**Table of degree of spin polarisation near the Fermi level, maximum atomic spin moment and density of states near the Fermi level for crystals of three elements**

This table gives the degree of spin polarisation near the Fermi level, maximum atomic spin moment and density of states near the Fermi level of 12 crystals of three elements. The values are results of calculations with rev-vdW-DF2 in VASP 6.6.1. Each structure had first been relaxed with a different method, PBEsol.

```
crystal       structure  degree of spin polarisation (%)  max. spin moment of an atom (μB)  DOS within 0.2 eV of the Fermi level (states/eV per atom)
CoRuSi2            P2_1                            10.58                             0.508                                                       0.63
SrMn2P2           P-3m1                            13.50                             1.772                                                       0.71
CaTaFe4           F-43m                            15.25                             1.682                                                       0.80
ScHfFe4           F-43m                            17.07                             1.655                                                       0.82
NbNi4Sn           F-43m                            22.40                             0.195                                                       0.85
LiFeAs           P4/nmm                            36.15                             0.309                                                       0.62
TiCr4C5            R-3m                            40.13                             1.349                                                       0.81
In2Co2Au           P3m1                            49.07                             0.688                                                       1.21
Fe2Ni3Pt3          Pmmm                            53.02                             3.001                                                       0.93
FeCoNi             P3m1                            58.38                             2.309                                                       1.30
LaMnSi           P4/nmm                            62.01                             1.805                                                       0.81
VNiSi      half-Heusler                            76.79                             0.730                                                       1.34
```

On the whole, the density of states near the Fermi level is higher where the degree of spin polarisation near the Fermi level is higher. This is a tendency, not a law. Compare LiFeAs and CaTaFe4. The degree of spin polarisation near the Fermi level of LiFeAs is higher, at 36.15 % against 15.25 %. Yet its density of states near the Fermi level is lower: 0.62 states/eV per atom against 0.80 states/eV per atom. Of the crystals listed, 4 contain nickel. Their mean density of states near the Fermi level is 1.10 states/eV per atom. The mean for the remainder is 0.80 states/eV per atom. At the top of the range lies VNiSi, with a density of states near the Fermi level of 1.34 states/eV per atom. At the bottom lies LiFeAs, with 0.62 states/eV per atom.